This entry gives elastic constant C44, elastic constant C33 and mean nearest-neighbour distance for 7 crystals of space group P6_3/mmc. The values come from PET-OMat-S calculations in UPET 0.3.1.

| crystal | C44 (GPa) | C33 (GPa) | mean nearest-neighbour distance (Å) |
|---|---|---|---|
| TiNb2C | 26.0 | 266 | 2.4007 |
| Na2LiSn | 10.0 | 34 | 3.1147 |
| Li2InPb | 7.0 | 50 | 2.9392 |
| FeRu3 | 145.7 | 552 | 2.5825 |
| MoN | 215.8 | 738 | 2.1672 |
| CrFeGe | 9.7 | 265 | 2.4728 |
| NaNbS2 | 40.3 | 140 | 2.5963 |

Elastic constant C33 ranges from 34 GPa for Na2LiSn to 738 GPa for MoN. There is a tendency here. Crystals with a higher elastic constant C33 usually have a smaller mean nearest-neighbour distance. Compare FeRu3 with TiNb2C. FeRu3 has the higher elastic constant C33 (552 GPa against 266 GPa), but its mean nearest-neighbour distance is larger (2.5825 Å against 2.4007 Å).